### Computed maximum atomic spin moment, formation energy and volume per atom for a set of crystals of space group C2/m

The table below lists the maximum atomic spin moment, formation energy and volume per atom of 10 crystals of space group C2/m, calculated with PBE+U in VASP. The mean atomic mass column is taken from the formula rather than from the calculations.

```
crystal       max. spin moment of an atom (μB)  formation energy (eV/atom)  volume per atom (Å³)  mean atomic mass (u)
Eu2Zn2P3                                  6.72                       −0.83                  21.6                  75.4
CoPbAsO5                                  2.94                       −1.44                  15.2                  52.6
Cs2HfFe3F12                               3.78                       −3.17                  18.2                  46.7
Rb4V2O7                                   0.00                       −2.37                  20.5                  42.7
K3V2SbO6                                  2.62                       −2.00                  14.0                  36.4
Sr3Ti4Mn2O15                              3.27                       −3.08                  12.4                  33.5
Ca2Fe3O5                                  3.68                       −2.15                  12.4                  32.8
NaMn4O8                                   3.88                       −1.92                  13.4                  28.5
Mg2Cr3FeO8                                4.30                       −2.50                  10.9                  27.7
Li4NbFe3O8                                4.26                       −2.18                   9.9                  26.0
```

Sorting the table by volume per atom shows the mean atomic mass generally increasing as well, with some exceptions. Rb4V2O7 and CoPbAsO5 go against this tendency. Rb4V2O7 has the larger volume per atom (20.5 Å³ against 15.2 Å³), yet its mean atomic mass is lower (42.7 u against 52.6 u). In terms of volume per atom, the extremes are Eu2Zn2P3 (21.6 Å³) and Li4NbFe3O8 (9.9 Å³).